Below are gap between filled and empty levels, change in volume per atom and distance to the site's neighbours of 9 chromium-doped crystals. All values come from GFN1-xTB calculations run in tblite 0.8.0.

```
crystal     crystal structure                      defect  gap between filled and empty levels (eV)  change in volume (%)  mean distance to neighbours (Å)
WMoSe4                  P-6m2  Cr-doped, cell of 24 atoms                                       0.5                 -2.73                            2.440
WMo3Se6S2                  Cm  Cr-doped, cell of 24 atoms                                       0.5                 -2.93                            2.419
WMoSe2S2                P-6m2  Cr-doped, cell of 24 atoms                                       0.8                 -2.73                            2.414
WSeS                    P-6m2  Cr-doped, cell of 36 atoms                                       0.2                 -1.48                            2.409
WMoSe3S                  P3m1  Cr-doped, cell of 24 atoms                                       0.3                 -2.79                            2.403
W2Mo2Se5S3               P3m1  Cr-doped, cell of 36 atoms                                       0.4                 -1.93                            2.394
WMoSeS3                  P3m1  Cr-doped, cell of 24 atoms                                       0.6                 -2.69                            2.376
W2SeS3                   C2/m  Cr-doped, cell of 24 atoms                                       0.8                 -2.14                            2.366
WMoS4                   P-6m2  Cr-doped, cell of 24 atoms                                       0.4                 -2.74                            2.338
```

In this set, the change in volume per atom does not follow the gap between filled and empty levels in any clear way.